Below you'll find maximum shift of a host atom and defect formation energy for 7 point defects in crystals that contain nitrogen. These are calculated values. I used UPET 0.3.1 with PET-OMAD-S+D3(BJ).

\begin{tabular}{lrrrr}
\hline
crystal & crystal structure & defect & max. shift of a host atom (Å) & defect formation energy (eV) \\
\hline
Al6As3PN2 & P31m & P-on-N antisite, cell of 36 atoms & 0.352 & 1.01 \\
GaIn2N3 & Pm & N vacancy (site 4 of 6), cell of 23 atoms & 0.208 & 1.77 \\
GaInN2 & R3m & In-on-Ga antisite, cell of 28 atoms & 0.164 & 0.95 \\
YSc4GaN6 & P2/m & N vacancy (site 4 of 4), cell of 23 atoms & 0.149 & 4.43 \\
ZrSi3Ge2N8 & Cc & Si-on-Ge antisite (site 1 of 2), cell of 28 atoms & 0.099 & -2.19 \\
ScInN2 & R-3m & N vacancy (next to 3 In and 3 Sc), cell of 31 atoms & 0.078 & 2.58 \\
AlGa6P4N3 & R3m & Al-on-Ga antisite (site 2 of 6), cell of 42 atoms & 0.028 & -0.20 \\
\hline
\end{tabular}

The largest maximum shift of a host atom in the table belongs to the P-on-N antisite in Al6As3PN2 (0.352 Å). The smallest belongs to the Al-on-Ga antisite in AlGa6P4N3 (0.028 Å). Defect formation energy and maximum shift of a host atom don't seem related here. Neither one tells you much about the other. For the defects: they are neutral, and atoms go to or come from the pure elements.